The table below lists the effective hole mass, effective electron mass and minimum direct gap of 6 crystals of space group R3, calculated with LDA in SIESTA. Structural relaxation preceded the calculations and was done with r2SCAN. The mean atomic mass is not a result of the calculations but follows directly from the formula.

```
crystal,hole mass (mₑ),electron mass (mₑ),minimum direct gap (eV),mean atomic mass (u)
Sc2AlBiO6,2.47,0.9,2.6,42
AlFe2BiO6,1.74,1.6,0.4,44
Zr3Si3N8,1.67,1.0,2.3,34
Mg2TiSiO6,1.60,2.0,3.4,22
AlGa3O6,1.45,0.3,3.5,33
Si5SnC6,0.69,0.4,2.6,28
```

Crystals with a higher mean atomic mass mostly have a larger effective hole mass as well. This does not hold for AlFe2BiO6 and Sc2AlBiO6. The mean atomic mass of AlFe2BiO6 is higher (44 u against 42 u), while its effective hole mass is smaller (1.74 mₑ against 2.47 mₑ). Averaged over the 3 crystals that contain silicon, the effective hole mass is 1.32 mₑ, compared with 1.89 mₑ for the rest.